The volume per atom, band gap and formation energy of crystals of space group P6_3mc from calculation

We calculated the volume per atom, band gap and formation energy of 11 crystals of space group P6_3mc with WC in GPAW. The table collects the results.

```
crystal,volume per atom (Å³),band gap (eV),formation energy (eV/atom)
HgPbTe2,39.7,0.36,-0.104
SiC,10.4,2.14,-0.259
LiBeSb,16.7,0.83,-0.286
KHgSb,38.7,0.00,-0.294
KSnSb,35.6,0.29,-0.331
LiZnSb,19.8,0.34,-0.376
CdHgS2,25.2,0.16,-0.416
ZnHgS2,22.3,0.36,-0.476
BeHgS2,19.3,0.75,-0.519
LiMgSb,23.7,0.97,-0.519
MgHgS2,24.1,0.74,-0.813
```

Crystals with a larger band gap tend to have a smaller volume per atom. Against this tendency, HgPbTe2 has a larger band gap than CdHgS2 (0.36 eV and 0.16 eV) and still a larger volume per atom (39.7 Å³ and 25.2 Å³). SiC has the largest band gap in the table (2.14 eV), and KHgSb has the smallest band gap (0.00 eV). Averaged over the 6 crystals that contain mercury, the band gap is 0.40 eV. The remaining crystals average 0.91 eV.

WC usually gives band gaps smaller than those measured.